Here we collect 13 films with (110) faces together with their surface energy and density of states near the Fermi level. Every value was calculated with PBE, using FLEUR MaX-R8.1.

```
crystal       crystal structure    film  surface energy (J/m²)  DOS within 0.2 eV of the Fermi level (states/eV per atom)
Zr2CuOs(110)             P4/mmm   4.6 Å                   1.55                                                      0.919
TiSi(110)             rock salt   9.0 Å                   1.93                                                      0.694
ZnNi(110)                P4/mmm   3.8 Å                   1.51                                                      0.561
ZrN(110)              rock salt  16.3 Å                   2.56                                                      0.404
ScRu(110)             CsCl type  13.6 Å                   1.83                                                      0.882
ZrHfN2(110)              P4/mmm   4.6 Å                   1.45                                                      0.512
AlFe(110)             CsCl type   8.1 Å                   1.93                                                      0.928
LaHg(110)             CsCl type  13.8 Å                   0.67                                                      1.303
Pd(110)                     fcc   9.8 Å                   1.61                                                      2.342
AlRu(110)             CsCl type  12.7 Å                   2.28                                                      0.945
Sn(110)                     fcc   8.5 Å                   0.33                                                      0.647
K(110)                      bcc  11.2 Å                   0.11                                                      0.885
Mo(110)                     bcc  11.2 Å                   2.87                                                      0.834
```

For these crystals, the density of states near the Fermi level does not rise or fall in any regular way with the surface energy. The surface energy is highest for Mo(110), at 2.87 J/m², and lowest for K(110), at 0.11 J/m².